### Crystals of space group R-3c: density and volume per atom

The following table gives density and volume per atom for 17 crystals of space group R-3c. The values were obtained from PBE calculations performed with VASP. The mean atomic mass column follows from the formulas and is not an outcome of the calculations.

| crystal | density (g/cm³) | mean atomic mass (u) | volume per atom (Å³) |
|---|---|---|---|
| Mg2O3 | 2.88 | 19.32 | 11.1 |
| Na | 1.02 | 22.99 | 37.6 |
| P | 2.80 | 30.97 | 18.4 |
| Sc3Si2 | 2.67 | 38.21 | 23.8 |
| Si3Se2 | 2.81 | 48.44 | 28.7 |
| Cd2O3 | 7.48 | 54.56 | 12.1 |
| In2O3 | 6.95 | 55.53 | 13.3 |
| Cd2P3 | 4.87 | 63.55 | 21.7 |
| In2P3 | 4.29 | 64.51 | 25.0 |
| Sn3H2 | 5.99 | 71.63 | 19.9 |
| Ge3Se2 | 4.28 | 75.17 | 29.2 |
| In3P2 | 5.10 | 81.28 | 26.5 |
| Sb2Se3 | 5.12 | 96.09 | 31.2 |
| In3Se2 | 5.08 | 100.48 | 32.9 |
| Sn3Se2 | 5.98 | 102.81 | 28.6 |
| Sb3As2 | 5.89 | 103.02 | 29.0 |
| Ta3Br2 | 11.61 | 140.53 | 20.1 |

Crystals with a higher density tend to have a higher mean atomic mass as well. Cd2O3 and In3Se2 run against this tendency. The density of Cd2O3 is higher (7.48 g/cm³ against 5.08 g/cm³), yet its mean atomic mass is lower (54.56 u against 100.48 u). The atoms of In3Se2 take up more room than those of Cd2O3, at 32.9 Å³ against 12.1 Å³ per atom. This accounts for the lower density of In3Se2, even though its atoms are heavier on average. A further exception concerns In2O3 and In3P2. In2O3 has the higher density (6.95 g/cm³ against 5.10 g/cm³), yet its mean atomic mass (55.53 u) is lower than that of In3P2 (81.28 u). Density is the mean atomic mass divided by the volume per atom. For In3P2, the heavier atoms are outweighed by a larger volume per atom, 26.5 Å³ compared with 13.3 Å³ for In2O3, and In3P2 is therefore the less dense crystal. The highest density in the table belongs to Ta3Br2 (11.61 g/cm³). The lowest belongs to Na (1.02 g/cm³). The group series Si3Se2 2.81 g/cm³, Ge3Se2 4.28 g/cm³, Sn3Se2 5.98 g/cm³ shows a steady increase in density from each member to the next.